Using VASP 6.6.1, the minimum direct gap and ionisation energy were calculated at the LAK level for 10 films that contain hydrogen, and the values are summarised in the following table. The crystal structures used in these calculations had previously been relaxed with PBEsol.

<table>
<tr><th>crystal</th><th>crystal structure</th><th>film</th><th>minimum direct gap (eV)</th><th>ionisation energy (eV)</th></tr>
<tr><td>CsHClF(010)</td><td>Ima2</td><td>6.9 Å</td><td>5.786</td><td>7.19</td></tr>
<tr><td>BaSrH2Cl2(100)</td><td>–</td><td>9 Å, Sr at the surface</td><td>4.615</td><td>5.91</td></tr>
<tr><td>BaCaH2Cl2(100)</td><td>–</td><td>9 Å, Ca at the surface</td><td>4.594</td><td>6.32</td></tr>
<tr><td>BaHCl(100)</td><td>–</td><td>9 Å, Ba at the surface</td><td>4.169</td><td>5.11</td></tr>
<tr><td>LiH(110)</td><td>rock salt</td><td>5.6 Å</td><td>4.099</td><td>4.79</td></tr>
<tr><td>KH(110)</td><td>rock salt</td><td>15.9 Å</td><td>3.558</td><td>3.66</td></tr>
<tr><td>BaPbH2Cl2(100)</td><td>–</td><td>9 Å, Pb at the surface</td><td>2.752</td><td>5.15</td></tr>
<tr><td>YHSe(11-20)</td><td>P-6m2</td><td>5.7 Å</td><td>1.583</td><td>4.63</td></tr>
<tr><td>Ca2HN(11-20)</td><td>P-3m1</td><td>10.4 Å</td><td>0.960</td><td>2.74</td></tr>
<tr><td>Ge4H(0001)</td><td>–</td><td>13 Å, H-capped, H at the surface</td><td>0.849</td><td>4.53</td></tr>
</table>

Of the crystals considered, CsHClF(010) has the highest ionisation energy, at 7.19 eV, whereas Ca2HN(11-20), at 2.74 eV, has the lowest. Crystals with a higher ionisation energy generally have a larger minimum direct gap as well.

BaPbH2Cl2(100) and LiH(110) depart from this pattern: with 5.15 eV against 4.79 eV, BaPbH2Cl2(100) has the higher ionisation energy, yet its minimum direct gap of 2.752 eV is smaller than the 4.099 eV found for LiH(110). The same holds for YHSe(11-20) relative to KH(110). Although the ionisation energy of YHSe(11-20) (4.63 eV) is higher than that of KH(110) (3.66 eV), the minimum direct gap of YHSe(11-20) (1.583 eV) is smaller than that of KH(110) (3.558 eV).